### Point defects in crystals that contain arsenic: defect formation energy, outward shift of the neighbours and maximum shift of a host atom

For 10 point defects in crystals that contain arsenic, the defect formation energy, outward shift of the neighbours and maximum shift of a host atom were calculated with PBEsol in VASP 6.6.1 and collected in the table below.

```
crystal     crystal structure                                                       defect  defect formation energy (eV)  mean outward shift of neighbours (Å)  max. shift of a host atom (Å)
In8As7P                 I-42m             P-on-As antisite (site 2 of 3), cell of 32 atoms                           0.0                                -0.062                          0.066
GaB3SbAs3                Pmm2                    B vacancy (site 2 of 3), cell of 31 atoms                           0.3                                -0.107                          0.185
GaIn5As6                 Amm2                  In vacancy (next to 6 As), cell of 23 atoms                           0.8                                -0.038                          1.028
AlGa3As2N2               Cmm2            As-on-Ga antisite (site 1 of 2), cell of 32 atoms                           1.3                                 0.287                          0.319
SrCu2As2               I4/mmm                          As-on-Cu antisite, cell of 25 atoms                           1.4                                 0.170                          0.228
AlGaSbAs                 P3m1                          Al-on-As antisite, cell of 36 atoms                           2.2                                 0.013                          0.055
Ga8SbAs6P                Pmm2    P-on-Ga antisite (next to 3 As and 1 P), cell of 32 atoms                           2.3                                 0.050                          0.179
GaInAs2                   R3m  In-on-As antisite (next to 1 Ga and 3 In), cell of 28 atoms                           2.3                                 0.101                          0.214
Mg2AsBr                   R3m                   Mg vacancy (3-fold site), cell of 27 atoms                           3.1                                -0.427                          0.429
YCuAs2                 P4/nmm                                  Y vacancy, cell of 31 atoms                           5.0                                -0.032                          0.127
```

The outward shift of the neighbours and the defect formation energy showed no clear relation in this table. The As-on-Ga antisite in AlGa3As2N2 came out with the largest outward shift of the neighbours (0.287 Å), while the Mg vacancy in Mg2AsBr had the smallest (-0.427 Å). Defect energies were computed for neutral defects, with atoms exchanged with the pure elements.